Density, volume per atom, band gap and formation energy of crystals of space group P1

The table lists 15 crystals of space group P1 with their density, volume per atom, band gap and formation energy. Every value comes from my rVV10 calculations in the unnamed code.

```
crystal      density (g/cm³)  volume per atom (Å³)  band gap (eV)  formation energy (eV/atom)
Zn5HgS6                5.117                 19.47           0.86                      -0.636
Ge4Sn4Te9S3            5.151                 32.40           0.28                      -0.192
Zn2HgS3                5.759                 20.55           0.71                      -0.534
TaMo4Se10              6.993                 21.44           0.00                      -0.621
PTeS2                  3.173                 29.14           0.80                      -0.101
W3Te2S4                8.007                 21.54           0.81                      -0.579
SnTeSe                 6.093                 29.55           0.00                      -0.194
Ti3Te4S2               5.138                 25.79           0.00                      -0.797
SbTeS2                 4.589                 28.36           0.16                      -0.174
W3Te4S2                8.522                 24.38           0.74                      -0.262
Si4Sn4Te9S3            4.760                 31.95           0.87                      -0.233
AsTeS2                 3.884                 28.50           0.52                      -0.104
Ge2SeS                 4.493                 23.68           1.09                      -0.343
ZnHg2S3                6.763                 23.03           0.95                      -0.366
Ge2SnPbF8              5.370                 16.06           3.71                      -2.347
```

The spread in volume per atom is set by Ge4Sn4Te9S3, at 32.40 Å³, and Ge2SnPbF8, at 16.06 Å³. As far as I can see, formation energy and volume per atom tend to rise together here. I'd point out Zn2HgS3 and Ti3Te4S2 as a counterexample. Zn2HgS3 has a formation energy of -0.534 eV/atom and Ti3Te4S2 one of -0.797 eV/atom, while their volumes per atom are 20.55 Å³ and 25.79 Å³, so the volume per atom of Zn2HgS3 is smaller. When only one element is replaced by the next one down its group, I see the volume per atom decrease each time: PTeS2 29.14 Å³, AsTeS2 28.50 Å³, SbTeS2 28.36 Å³.